Computed density and lattice parameter a of crystals with the rock-salt structure

This table covers 12 crystals with the rock-salt structure. The columns give density and lattice parameter a, calculated with CHGNet 0.3.0 using the chgnet package. No calculation was needed for the mean atomic mass. The formula gives it.

```
crystal,mean atomic mass (u),density (g/cm³),a (Å)
SrTe,108,4.75,6.703
BaS,85,4.22,6.436
AgI,117,6.62,6.175
GeTe,100,6.12,6.012
AsTe,101,6.46,5.928
GeSe,76,5.54,5.666
GeS,52,4.36,5.422
AlAs,51,4.57,5.292
ScS,39,3.58,5.227
AgF,63,6.49,5.065
TaB,96,13.11,4.598
FeN,35,6.88,4.071
```

For the lattice parameter a, FeN marks the low end of the table and SrTe the high end. Sorting by the mean atomic mass roughly sorts the crystals by the lattice parameter a as well, in the same direction. One exception involves TaB and GeS. Of the two, TaB has the higher mean atomic mass, 96 u to 52 u. Its lattice parameter a, at 4.598 Å, is smaller than the 5.422 Å of GeS.